# A comparison of bulk modulus and Young's modulus across crystals of space group Cm that contain titanium

For this report I calculated the bulk modulus and Young's modulus of 14 crystals of space group Cm that contain titanium, using PET-OMat-S in UPET, and the results are gathered in the table below.

| crystal | bulk modulus (GPa) | Young's modulus (GPa) |
|---|---|---|
| ZrTi2Nb2N5 | 262 | 329.09 |
| Ti2Nb3CrN6 | 260 | 286.71 |
| TiNb5C5 | 228 | 355.52 |
| Hf2Ti3B2C3 | 210 | 309.23 |
| Ti4Nb4C5 | 192 | 248.30 |
| Ti2TaCo3 | 167 | 118.34 |
| Ti3VO8 | 165 | 153.09 |
| TiTaSiGe | 142 | 150.65 |
| TiVSiGe | 137 | 154.97 |
| TiNbSiGe | 128 | 146.27 |
| Hf3TiZnAu | 115 | 130.95 |
| Hf2Ti2ZnAu | 114 | 134.63 |
| Ti2NbAl8 | 111 | 184.87 |
| YZrHfTi | 70 | 98.10 |

On the whole, crystals with a higher bulk modulus also have a higher Young's modulus, although the pattern is not perfect. Ti2TaCo3 goes against this. Its bulk modulus is higher than that of Ti2NbAl8 (167 GPa against 111 GPa), yet its Young's modulus is lower (118.34 GPa against 184.87 GPa). The bulk modulus is highest for ZrTi2Nb2N5, at 262 GPa, and lowest for YZrHfTi, at 70 GPa.